## Table of electron affinity, band gap, ionisation energy and surface energy for films with (010) faces that contain nitrogen

We calculated the electron affinity, band gap, ionisation energy and surface energy of 15 films with (010) faces that contain nitrogen with PBEsol in VASP 6.6.1. The results are collected in the table.

<table>
<tr><th>crystal</th><th>crystal structure</th><th>film</th><th>electron affinity (eV)</th><th>band gap (eV)</th><th>ionisation energy (eV)</th><th>surface energy (J/m²)</th></tr>
<tr><td>ScAlN2(010)</td><td>Cm</td><td>5.1 Å</td><td>2.5</td><td>1.8</td><td>4.259</td><td>1.819</td></tr>
<tr><td>Y2ScAlN4(010)</td><td>C2/m</td><td>8.1 Å</td><td>2.5</td><td>0.6</td><td>3.087</td><td>2.290</td></tr>
<tr><td>Y2AlGaN4(010)</td><td>Cm</td><td>5.2 Å</td><td>2.6</td><td>1.2</td><td>3.732</td><td>1.103</td></tr>
<tr><td>MgSiN2(010)</td><td>Pna2_1</td><td>6.5 Å</td><td>2.8</td><td>2.7</td><td>5.457</td><td>2.111</td></tr>
<tr><td>CaCd2C3N6(010)</td><td>C2/m</td><td>5.3 Å</td><td>2.8</td><td>2.5</td><td>5.270</td><td>0.488</td></tr>
<tr><td>HfGeN2O(010)</td><td>Cc</td><td>12.3 Å</td><td>3.0</td><td>1.9</td><td>4.874</td><td>1.454</td></tr>
<tr><td>Sc2AlIn2N5(010)</td><td>Imm2</td><td>9.1 Å</td><td>3.1</td><td>1.1</td><td>4.230</td><td>0.997</td></tr>
<tr><td>Al2PN(010)</td><td>Cm</td><td>10.4 Å</td><td>3.3</td><td>2.4</td><td>5.647</td><td>1.073</td></tr>
<tr><td>Sc4AlN5(010)</td><td>Immm</td><td>6.7 Å</td><td>3.4</td><td>0.3</td><td>3.714</td><td>1.280</td></tr>
<tr><td>Sc3GaIn2N6(010)</td><td>C2/m</td><td>9.6 Å</td><td>3.5</td><td>0.7</td><td>4.158</td><td>2.023</td></tr>
<tr><td>GaAlN2(010)</td><td>Pmc2_1</td><td>10.9 Å</td><td>3.6</td><td>2.3</td><td>5.888</td><td>1.835</td></tr>
<tr><td>Al3Ga2InN6(010)</td><td>Cm</td><td>14.4 Å</td><td>3.9</td><td>2.1</td><td>6.081</td><td>2.065</td></tr>
<tr><td>AlGaInN3(010)</td><td>Cm</td><td>14.7 Å</td><td>4.1</td><td>1.2</td><td>5.298</td><td>1.720</td></tr>
<tr><td>InAlN2(010)</td><td>Pna2_1</td><td>10.0 Å</td><td>4.3</td><td>1.3</td><td>5.589</td><td>1.878</td></tr>
<tr><td>Ta3N5(010)</td><td>Cmcm</td><td>10.2 Å</td><td>4.9</td><td>1.3</td><td>6.170</td><td>1.620</td></tr>
</table>

Within this set, knowing the surface energy of a crystal says little about its ionisation energy. Y2ScAlN4(010) shows the highest surface energy in the table, 2.290 J/m², while CaCd2C3N6(010) shows the lowest, 0.488 J/m². For ScAlN2(010) and GaAlN2(010), the surface energy is 1.819 J/m² and 1.835 J/m², nearly the same, whereas the ionisation energy is 4.259 eV and 5.888 eV.